## Band gaps of crystals of space group P3m1

For this table we took 6 crystals of space group P3m1 and ran r2SCAN+D3(BJ) calculations in the unnamed code to get their band gaps. The structures we used had already been relaxed with r2SCAN, a different method from the one used here. We did not compute the mean atomic mass. We just read it off the chemical formula.

| crystal | mean atomic mass (u) | band gap (eV) |
|---|---|---|
| ZnCdTe2 | 108 | 1.230 |
| Ga3InSb2As2 | 90 | 0.000 |
| In3AsP2 | 80 | 0.611 |
| Zn2CdSe2S | 72 | 1.681 |
| Zn2BeSe2S | 55 | 2.534 |
| ZnS | 49 | 2.708 |

We saw band gap run against mean atomic mass in the main, so that a higher mean atomic mass usually went with a smaller band gap. An exception we marked was ZnCdTe2. Its mean atomic mass of 108 u was higher than the 90 u of Ga3InSb2As2, but its band gap of 1.230 eV came out larger than the 0.000 eV of Ga3InSb2As2.

The 3 crystals that contain sulfur had a mean band gap of 2.308 eV, compared with 0.614 eV for the others. For band gap, the range ran from 0.000 eV for Ga3InSb2As2 up to 2.708 eV for ZnS.